Crystals of three elements: refractive index and effective electron mass

We ran PBEsol calculations in VASP on 10 crystals of three elements, and what you see in the table are the resulting refractive index and effective electron mass.

```
crystal           long-wavelength refractive index  electron mass (mₑ)
BaSi6N8 (Imm2)                                2.19                 1.1
LiSi2N3 (Cmc2_1)                              2.08                 0.8
Hg2IF (I4mm)                                  2.45                 0.7
K4H3Br (Pm-3m)                                1.66                 0.5
Na3Li5O4 (P-43m)                              1.74                 0.5
ZnSiO3 (Amm2)                                 1.70                 0.4
Ba4Se3O (Pm-3m)                               2.33                 0.4
MgGeO3 (Pnma)                                 2.01                 0.4
GeSnO3 (Amm2)                                 2.33                 0.4
Sr4Te3S (Pm-3m)                               2.44                 0.3
```

The effective electron mass spans from 0.3 mₑ for Sr4Te3S up to 1.1 mₑ for BaSi6N8. So here the refractive index doesn't follow the effective electron mass in any obvious way. The 3 crystals that contain silicon have a mean effective electron mass of 0.8 mₑ, and the rest have one of 0.5 mₑ.